**Comparing crystals of space group P3m1 by density and Fermi velocity**

Below are 9 crystals of space group P3m1 with their density and Fermi velocity, as calculated in CP2K 2026.2 with PBE.

```
crystal  density (g/cm³)  mean Fermi velocity (×10⁵ m/s)
TaWSiC            12.722                             3.2
NbWCN             11.716                             3.8
Ta2GeC            10.800                             3.9
PdPtSbP            9.844                             5.9
InCuAg             8.837                            10.9
VMoN2              7.719                             2.3
AlAuSe2            6.037                             2.8
SiGe2Pb            5.715                             4.2
ZnSiAs2            4.428                             3.5
```

Of all crystals in the table, TaWSiC has the highest density (12.722 g/cm³) and ZnSiAs2 the lowest density (4.428 g/cm³). In this table the Fermi velocity and the density do not seem to be related in any clear way. Looking at the 3 crystals that contain carbon, their density averages 11.746 g/cm³. The other crystals average 7.097 g/cm³.